The table below lists the bulk modulus and volume per atom of 8 crystals that contain oxygen. All values were calculated with r2SCAN in the unnamed plane-wave code.

\begin{tabular}{lrr}
\hline
crystal & bulk modulus (GPa) & volume per atom (Å³) \\
\hline
VO2 (rutile) & 242 & 9.72 \\
Ga2O3 (corundum) & 234 & 9.64 \\
SiO2 (Fd-3m) & 158 & 16.89 \\
ZnO (P4\_2/mnm) & 133 & 12.34 \\
BaTiO3 (Amm2) & 112 & 13.02 \\
Li2O (antifluorite) & 87 & 7.97 \\
SnO (P4/nmm) & 24 & 17.88 \\
NiO2 (R-3m) & 10 & 10.26 \\
\hline
\end{tabular}

I looked for a link between bulk modulus and volume per atom but found none that was clear in these data.